# Transverse speed of sound, elastic constant C13, elastic constant C12 and shear modulus for a set of crystals that contain boron

The following 9 crystals that contain boron were calculated with PBEsol in CP2K 2026.2, and the table gives their transverse speed of sound, elastic constant C13, elastic constant C12 and shear modulus.

\begin{tabular}{lrrrr}
\hline
crystal & transverse speed of sound (km/s) & C13 (GPa) & C12 (GPa) & shear modulus (GPa) \\
\hline
TiB2 (P6/mmm) & 7.69 & 107.3 & 68.8 & 270.55 \\
WB2 (P6/mmm) & 3.52 & 273.3 & 153.2 & 162.46 \\
MoB2 (P6/mmm) & 4.76 & 244.2 & 138.4 & 170.08 \\
GaBAsP (R3m) & 4.03 & 42.4 & 47.4 & 73.54 \\
TaSi2B (P3m1) & 3.05 & 139.8 & 96.4 & 70.03 \\
NbB2 (P6/mmm) & 5.56 & 195.4 & 122.6 & 214.72 \\
YB2 (P6/mmm) & 5.57 & 85.1 & 47.9 & 159.32 \\
GaB2PN2 (I-4m2) & 5.93 & 132.3 & 36.6 & 152.05 \\
AlBAsN (R3m) & 4.92 & 46.3 & 66.5 & 101.11 \\
\hline
\end{tabular}

The elastic constant C12 ranges from 36.6 GPa for GaB2PN2 to 153.2 GPa for WB2. There is a tendency for the elastic constant C12 to be higher in crystals whose elastic constant C13 is higher, with some exceptions. A counterexample is GaB2PN2 against AlBAsN: its elastic constant C13 is higher (132.3 GPa against 46.3 GPa), but its elastic constant C12 of 36.6 GPa is lower than the 66.5 GPa of AlBAsN.